**Films that contain scandium: computed electron affinity and band gap**

The electron affinity and band gap of 11 films that contain scandium, calculated at the HSE06 level with VASP 6.6.1, are listed in the table. The geometries used here were obtained from an earlier relaxation with LDA.

```
crystal           crystal structure                    film  electron affinity (eV)  band gap (eV)
Sc2GeTe2Se2(100)               Imm2                   8.3 Å                    3.68           0.93
ScInN2(110)                  P4/mmm                   6.8 Å                    3.31           0.76
Cs2NaScF6(110)                Fm-3m                  12.1 Å                    1.45           7.79
Sc2InN3(11-20)                 P3m1                   5.2 Å                    2.67           1.95
ScIn3Te2S2(100)                   –   8 Å, S at the surface                    4.61           1.29
YScAlN3(11-20)                 P3m1                   9.5 Å                    1.72           1.98
ScIn3Te4(100)                     –  8 Å, Te at the surface                    4.31           0.94
ScIn3Te2Se2(100)                  –  8 Å, Se at the surface                    4.51           1.22
ScInCu2O4(11-20)              P-3m1                   8.1 Å                    3.21           1.68
ScAlN2(110)                  P4/mmm                  10.7 Å                    1.70           2.49
Sc2AlN3(001)                   Cmcm                   8.7 Å                    2.33           1.80
```

- As a general tendency, crystals whose band gap is larger have a smaller electron affinity.
- This tendency is not followed by ScIn3Te2S2(100) and ScInN2(110). Although the band gap of ScIn3Te2S2(100) is larger (1.29 eV against 0.76 eV), its electron affinity of 4.61 eV is larger than the 3.31 eV of ScInN2(110).
- ScIn3Te2Se2(100) and Sc2GeTe2Se2(100) do not follow the tendency either. With 1.22 eV against 0.93 eV, the band gap of ScIn3Te2Se2(100) is larger, but its electron affinity is larger (4.51 eV against 3.68 eV).